Results for crystals of four elements: band gaps

For 8 crystals of four elements, the band gaps come from calculations with LDA in GPAW 26.7.0. The table collects them. All structures come from an earlier relaxation with PBEsol. The mean atomic mass column is not computed. It is fixed by the chemical formula.

```
crystal,structure,band gap (eV),mean atomic mass (u)
K2Hg2BiSb,P-6m2,0.0,135.02
AlGaIn2Se6,R3,0.0,80.02
BaFe2AsP,I4mm,0.0,70.98
Ge3SnSe2S2,Pm,0.0,69.83
Ti2SnPb3O9,Cm,2.2,65.34
Li2TaSbO6,R3,3.1,41.26
NaLiGa2S4,I-4,2.6,37.20
ZrSi2GeO8,P2/m,1.4,29.00
```

In general, a higher mean atomic mass goes with a smaller band gap. An exception to the trend: Li2TaSbO6 has a higher mean atomic mass than ZrSi2GeO8 (41.26 u against 29.00 u), but a larger band gap (3.1 eV against 1.4 eV). The 3 crystals that contain oxygen have a mean band gap of 2.2 eV. The others have a mean of 0.5 eV.